# Density and volume per atom for crystals of space group Cmce

Calculations with r2SCAN in VASP 6.6.1 supplied the density and volume per atom shown here for 9 crystals of space group Cmce. Mean atomic mass is not a calculated result but follows from the chemical formula.

| crystal | density (g/cm³) | volume per atom (Å³) | mean atomic mass (u) |
|---|---|---|---|
| Tl | 10.06 | 33.74 | 204 |
| Bi | 11.05 | 31.40 | 209 |
| Sn | 6.60 | 29.86 | 119 |
| Mg | 1.70 | 23.77 | 24 |
| Ge | 5.88 | 20.52 | 73 |
| Si | 2.78 | 16.79 | 28 |
| Ru | 11.53 | 14.56 | 101 |
| H | 0.12 | 13.94 | 1 |
| B | 2.81 | 6.38 | 11 |

Across the table, mean atomic mass mostly increases along with volume per atom, so a larger volume per atom tends to mean a higher mean atomic mass. For Mg (volume per atom 23.77 Å³, mean atomic mass 24 u) and Ru (volume per atom 14.56 Å³, mean atomic mass 101 u), the tendency fails: the larger volume per atom belongs to Mg, yet its mean atomic mass is lower. Values of volume per atom range from 6.38 Å³ for B up to 33.74 Å³ for Tl.